This table collects minimum direct gap and volume per atom for 8 crystals of space group P3m1, each calculated with LDA in the unnamed plane-wave code. Volumes from LDA tend to be slightly smaller than measured ones, which makes the densities slightly too high.

```
crystal     minimum direct gap (eV)  volume per atom (Å³)
GaAlP2                        1.619                 19.83
Mo2TeSe2S                     0.886                 19.83
Sn2Se3S                       0.818                 23.82
GaAlAs2                       0.733                 22.15
ScIn3N4                       0.676                 14.70
ZnCdSe2                       0.611                 24.25
Ga2In2Se3S                    0.386                 24.87
AlGa2Sb3                      0.200                 27.91
```

- The largest volume per atom in the table belongs to AlGa2Sb3, at 27.91 Å³, and the smallest to ScIn3N4, at 14.70 Å³.
- Crystals with a larger minimum direct gap mostly have a smaller volume per atom.
- The trend does not hold for Sn2Se3S and ScIn3N4. Although the minimum direct gap of Sn2Se3S is larger (0.818 eV versus 0.676 eV), its volume per atom is larger (23.82 Å³ versus 14.70 Å³).